Here are calculated formation energy and density for 13 crystals of space group Immm that contain antimony. The calculations were done with PBE in VASP 6.6.1. The mean atomic mass needs no calculation and follows directly from each formula.

```
crystal      mean atomic mass (u)  formation energy (eV/atom)  density (g/cm³)
Ba3SrSb2                    123.9                       -0.87              4.8
AlSb                         74.4                        0.06              5.3
Y3SbAs2                      89.7                       -1.41              5.6
Y2ScSb3                      98.0                       -1.08              5.7
GaSbSe3                      85.7                       -0.17              5.8
GaSbTe3                     114.9                       -0.09              6.3
Ba2Mn2BiSb3                 119.8                       -0.53              6.4
Sn3SbAs2                    104.6                       -0.02              6.6
Sn3Sb2As                    112.4                        0.00              6.7
BiSbSe3                     113.5                       -0.08              6.8
BiSbTe3                     142.7                       -0.03              7.1
TaBi2SbO8                    70.7                       -1.67              8.0
InNi2Sb                      88.5                        0.05              8.9
```

In this set, formation energy and density do not seem to be related in any clear way. Formation energy ranges from -1.67 eV/atom for TaBi2SbO8 up to 0.06 eV/atom for AlSb.